For 10 point defects in crystals that contain oxygen, maximum gap near the Fermi level, change in volume per atom, distance to the site's neighbours and maximum atomic spin moment were calculated with PBE, using VASP. The results are tabulated below.

| crystal | crystal structure | defect | max. gap near the Fermi level (eV) | change in volume (%) | mean distance to neighbours (Å) | max. spin moment of an atom (μB) |
|---|---|---|---|---|---|---|
| LiNbO3 | R-3 | Pb-doped, cell of 40 atoms | 2.6 | 6.64 | 2.46 | 0.366 |
| Al2O3 | R-3c | Cd-doped, cell of 40 atoms | 4.7 | 3.49 | 2.19 | 0.098 |
| Mg2TiGeO6 | R3 | In-doped, cell of 40 atoms | 3.0 | 2.69 | 2.17 | 0.104 |
| AlGa3O6 | R3 | 16.7% N | 1.4 | 2.32 | 2.06 | 0.525 |
| LiBiO3 | R-3c | 16.7% N | 1.8 | 2.20 | 2.17 | 0.639 |
| FeH4Cl2O2 | C2/m | 25% N | 0.2 | 0.05 | 1.02 | 3.755 |
| Li2CuW2O8 | P-1 | 6.25% N | 1.7 | -0.12 | 1.95 | 0.409 |
| NaLiNb2O6 | R3 | 25% Ti | 2.9 | -0.54 | 1.87 | 0.151 |
| MgCdSn2O6 | R3 | V-doped, cell of 40 atoms | 1.8 | -1.26 | 1.98 | 0.874 |
| CdAl2O4 | spinel | Cu-doped, cell of 28 atoms | 2.1 | -2.51 | 2.01 | 0.607 |

The largest maximum atomic spin moment in the table belongs to FeH4Cl2O2 with 25% N (3.755 μB), the smallest to Cd-doped Al2O3 (0.098 μB). A larger maximum atomic spin moment generally goes with a smaller maximum gap near the Fermi level, though not in every case. Compare V-doped MgCdSn2O6 and AlGa3O6 with 16.7% N: maximum atomic spin moment is 0.874 μB and 0.525 μB, maximum gap near the Fermi level is 1.8 eV and 1.4 eV. So V-doped MgCdSn2O6 has the larger maximum atomic spin moment but the larger maximum gap near the Fermi level.